I computed band gaps for 9 crystals that contain indium with PBE+D3(BJ), using ABINIT. The results are in the table. Structural relaxation was done separately, with PBE. The mean atomic mass column comes straight from the formula. Band gaps calculated with PBE+D3(BJ) are usually smaller than measured ones.

```
crystal            band gap (eV)  mean atomic mass (u)
AlIn5P2N4 (Cm)               0.0                  59.9
AlGa2In3N6 (P31m)            0.5                  49.6
InAlN2 (P3m1)                0.9                  42.5
Sr2In2O5 (Ima2)              1.0                  53.9
AlInP2 (P3m1)                1.5                  50.9
Al3GaIn2P6 (P31m)            1.5                  47.2
Al3Ga2InN6 (Cm)              2.0                  34.9
Al4GaInN6 (Cm)               2.3                  31.4
Al5InN6 (Cm)                 2.6                  27.8
```

A higher mean atomic mass tends to go with a smaller band gap, though not in every case. Compare AlInP2 and InAlN2. The mean atomic mass of AlInP2 is higher (50.9 u against 42.5 u), but its band gap, 1.5 eV, is larger than that of InAlN2, 0.9 eV. Of all entries, Al5InN6 has the largest band gap (2.6 eV) and AlIn5P2N4 the smallest (0.0 eV).